The table below lists the maximum shift of a host atom and outward shift of the neighbours of 15 hafnium vacancies in crystals that contain nitrogen, all calculated with PBE in the unnamed plane-wave code.

| crystal | crystal structure | defect | max. shift of a host atom (Å) | mean outward shift of neighbours (Å) |
|---|---|---|---|---|
| HfMoN2 | P-6m2 | Hf vacancy, cell of 31 atoms | 0.16 | -0.021 |
| Zr2Hf2N3 | R3m | Hf vacancy (3-fold site), −0.8% biaxial strain in the (0001) plane, cell of 27 atoms | 0.11 | 0.045 |
| Hf3ZnN | Cmcm | Hf vacancy (14-fold site), cell of 29 atoms | 0.15 | 0.048 |
| HfTiCrN3 | Imm2 | Hf vacancy, cell of 29 atoms | 0.24 | 0.062 |
| HfNbCN | R3m | Hf vacancy, cell of 27 atoms | 0.17 | 0.068 |
| HfTiCN | R3m | Hf vacancy, cell of 63 atoms | 0.10 | 0.074 |
| Hf3Ti2N5 | R-3m | Hf vacancy (site 2 of 2), cell of 39 atoms | 0.11 | 0.078 |
| Hf4CN3 | Pm-3m | Hf vacancy (next to 6 N), cell of 31 atoms | 0.08 | 0.083 |
| Hf3InN4 | Pm-3m | Hf vacancy, cell of 31 atoms | 0.18 | 0.096 |
| Hf4CN2 | I-4m2 | Hf vacancy (5-fold site), cell of 34 atoms | 0.14 | 0.100 |
| ZrHf5N6 | P-62m | Hf vacancy (site 2 of 2), cell of 35 atoms | 0.11 | 0.105 |
| ZrHf3N4 | Imm2 | Hf vacancy (site 1 of 2), cell of 39 atoms | 0.12 | 0.110 |
| Zr2Hf4C3N3 | Cm | Hf vacancy (next to 3 C and 3 N), cell of 23 atoms | 0.13 | 0.110 |
| Zr3Hf3N8 | Imm2 | Hf vacancy (6-fold site), cell of 27 atoms | 0.24 | 0.231 |
| Hf5GeN8 | I-4 | Hf vacancy (site 1 of 2), cell of 27 atoms | 0.84 | 0.429 |

Of all the entries, the Hf vacancy in Hf5GeN8 comes out with the largest maximum shift of a host atom (0.84 Å) and the Hf vacancy in Hf4CN3 with the smallest maximum shift of a host atom (0.08 Å). Knowing the maximum shift of a host atom of a crystal in this table tells one little about its outward shift of the neighbours.